Crystals that contain antimony: formation energy, volume per atom and extinction coefficient at 193 nm

This table lists the formation energy, volume per atom and extinction coefficient at 193 nm of 9 crystals that contain antimony, calculated with PBEsol in GPAW.

```
crystal      structure  formation energy (eV/atom)  volume per atom (Å³)  extinction coefficient at 193 nm
Al3B3SbP2N3       P31m                      -0.604                 12.31                               2.0
Ba2BiSbO6          R-3                      -2.109                 15.57                               1.2
AlGaSbAs          Pmm2                      -0.219                 25.83                               2.4
BaSrSb2O6           Cm                      -2.092                 14.67                               1.1
ScAg2SbS4         P2/m                      -0.700                 19.41                               1.9
GaBSbAs           Pmm2                       0.180                 20.33                               2.7
GaInSbAs          Pmm2                      -0.144                 28.40                               2.2
CaMg2SbN        P4/mmm                      -0.820                 18.33                               2.1
Sb2Te3          I4_1md                       0.113                 33.30                               1.8
```

The extinction coefficient at 193 nm and the formation energy broadly increase together: where the extinction coefficient at 193 nm is higher, the formation energy is usually higher. One case that departs from this is CaMg2SbN, whose extinction coefficient at 193 nm of 2.1 exceeds the 1.8 of Sb2Te3, while its formation energy of -0.820 eV/atom is lower than the 0.113 eV/atom of Sb2Te3. For the 3 crystals that contain gallium, the extinction coefficient at 193 nm averages 2.4. The other crystals average 1.7.